The minimum optical phonon frequency and formation energy of 10 crystals that contain nitrogen are shown below. They were computed with UPET at the PET-MAD-S 1.6+D3(BJ) level. The column for mean atomic mass is taken from the formula of each crystal. It is not a calculated result.

```
crystal     structure  min. optical phonon at Γ (cm⁻¹)  mean atomic mass (u)  formation energy (eV/atom)
YScAlN3          I4mm                           −235.4                 33.81                       −1.73
AsPI4N2            Cm                             15.3                 80.19                       −0.12
ScInN2       I4_1/amd                            152.1                 46.95                       −1.13
TiPbN2           P3m1                             79.0                 70.77                       −0.67
GaIn4N5           R3m                             52.8                 59.90                       −0.22
CuC2N3           Cmcm                             22.9                 21.60                        0.28
YScInN3          Pmmm                             83.3                 48.45                       −1.43
B2PN           Pmc2_1                            269.3                 16.65                       −0.47
Sc2In2N3F3         C2                            113.2                 41.86                       −2.03
AsPN2F4            Cm                             54.4                 26.24                       −1.52
```

The formation energy does not follow the minimum optical phonon frequency in any clear way here. CuC2N3 has the highest formation energy in the table (0.28 eV/atom). The lowest belongs to Sc2In2N3F3 (−2.03 eV/atom).

Some frequencies in the table are negative. By convention, these are imaginary frequencies. Their presence shows that the structure is not stable in this form. These calculations do not tell whether each crystal can be made. Some are known only on paper.